## Calculated surface energy and mean nearest-neighbour distance of films with (10-10) faces

Using Quantum ESPRESSO with PBE, I obtained surface energy and mean nearest-neighbour distance for 7 films with (10-10) faces. These are listed in the table.

```
crystal,crystal structure,film,surface energy (J/m²),mean nearest-neighbour distance (Å)
K3I2Br(10-10),P-3m1,8.6 Å,0.218,3.2956
Al(10-10),P6_3/mmc,12.4 Å,0.842,2.8214
In3Pd2(10-10),P-3m1,12.0 Å,0.985,2.7500
Zn(10-10),hcp,11.5 Å,0.550,2.6558
Sc2InN3(10-10),P-3m1,8.4 Å,2.608,2.0949
AlN(10-10),P6_3/mmc,8.6 Å,1.843,1.8912
InCuO2(10-10),R-3m,4.8 Å,1.276,1.8833
```

In most cases a higher surface energy goes along with a smaller mean nearest-neighbour distance. An exception is Sc2InN3(10-10): its surface energy (2.608 J/m²) is higher than that of InCuO2(10-10) (1.276 J/m²), yet its mean nearest-neighbour distance (2.0949 Å) is larger than that of InCuO2(10-10) (1.8833 Å). Among the entries, 3 crystals contain indium. Their mean surface energy comes to 1.623 J/m², while the remaining crystals give 0.863 J/m².